Computed maximum atomic spin moment and gap between filled and empty levels of selected point defects in crystals that contain hafnium

Below are the maximum atomic spin moment and gap between filled and empty levels of 6 point defects in crystals that contain hafnium, each obtained from a PBE+D3(BJ) calculation in VASP.

```
crystal     crystal structure                                      defect  max. spin moment of an atom (μB)  gap between filled and empty levels (eV)
ZrHf2Se3S3               P3m1                   V-doped, cell of 36 atoms                              1.16                                      0.00
ZrHf2SeS5                P3m1                                     12.5% V                              1.10                                      0.00
Hf2TiS6                 P-3m1   S vacancy (site 2 of 3), cell of 35 atoms                              0.51                                      0.00
ZrHfBr8                    P2  Br vacancy (site 2 of 4), cell of 29 atoms                              0.44                                      0.59
HfCl4                    P2/c  Cl vacancy (1-fold site), cell of 29 atoms                              0.37                                      0.63
HfNCl                    R-3m                Hf vacancy, cell of 23 atoms                              0.35                                      0.26
```

In most cases, the maximum atomic spin moment is smaller where the gap between filled and empty levels is larger. Compare the Br vacancy in ZrHfBr8 and the Hf vacancy in HfNCl: gap between filled and empty levels 0.59 eV against 0.26 eV, maximum atomic spin moment 0.44 μB against 0.35 μB. Despite the larger gap between filled and empty levels, the Br vacancy in ZrHfBr8 has the larger maximum atomic spin moment. Mean gap between filled and empty levels: 0.00 eV for the 3 crystals that contain sulfur, 0.49 eV for the rest.